Films with (111) faces: ionisation energy, minimum direct gap and electron affinity

The table that follows gathers 16 films with (111) faces together with their ionisation energy, minimum direct gap and electron affinity. The values are not measured but calculated, with HSE06@PBE as implemented in GPAW. The atomic positions and cell shapes are those obtained by an earlier relaxation with r2SCAN.

| crystal | crystal structure | film | ionisation energy (eV) | minimum direct gap (eV) | electron affinity (eV) |
|---|---|---|---|---|---|
| K2PtBr6(111) | Fm-3m | 11.5 Å | 7.045 | 2.366 | 4.71 |
| Cs2PtI6(111) | Fm-3m | 13.0 Å | 6.022 | 1.562 | 4.49 |
| Cs2SnCl6(111) | Fm-3m | 12.4 Å | 7.811 | 4.212 | 3.60 |
| Si(111) | diamond | 15.7 Å, H-capped | 5.043 | 2.349 | 3.56 |
| Cs2ZrI6(111) | Fm-3m | 20.0 Å | 6.187 | 3.122 | 3.09 |
| Mg3P2(111) | Pn-3m | 13.8 Å | 4.622 | 2.059 | 2.56 |
| Mg2Si(111) | antifluorite | 7.3 Å | 3.675 | 1.790 | 2.47 |
| CaCl2(111) | fluorite | 3.8 Å | 8.352 | 6.498 | 2.03 |
| BaCl2(111) | fluorite | 4.2 Å | 8.023 | 6.460 | 1.67 |
| K2Te(111) | antifluorite | 9.5 Å | 4.037 | 2.793 | 1.30 |
| Li2Se(111) | antifluorite | 17.4 Å | 5.122 | 4.016 | 1.13 |
| CaF2(111) | fluorite | 9.4 Å | 9.841 | 8.962 | 1.10 |
| SrF2(111) | fluorite | 13.2 Å | 9.498 | 8.488 | 1.06 |
| Rb2S(111) | antifluorite | 13.6 Å | 3.637 | 2.843 | 0.98 |
| Li2O(111) | antifluorite | 7.9 Å | 5.202 | 4.291 | 0.91 |
| C(111) | diamond | 16.5 Å, H-capped | 3.970 | 3.251 | 0.72 |

Looking down the table, I see that the crystals with a higher ionisation energy mostly show a larger minimum direct gap too. Consider Cs2PtI6(111) and Rb2S(111). The ionisation energy is 6.022 eV for Cs2PtI6(111) and 3.637 eV for Rb2S(111), so Cs2PtI6(111) has the higher ionisation energy. Its minimum direct gap, however, is smaller: 1.562 eV, as against 2.843 eV. No crystal in the table exceeds CaF2(111) in minimum direct gap (8.962 eV), and none falls below Cs2PtI6(111) (1.562 eV). Averaged over the 3 crystals that contain chlorine, the minimum direct gap is 5.723 eV. For the remaining crystals the mean is 3.684 eV.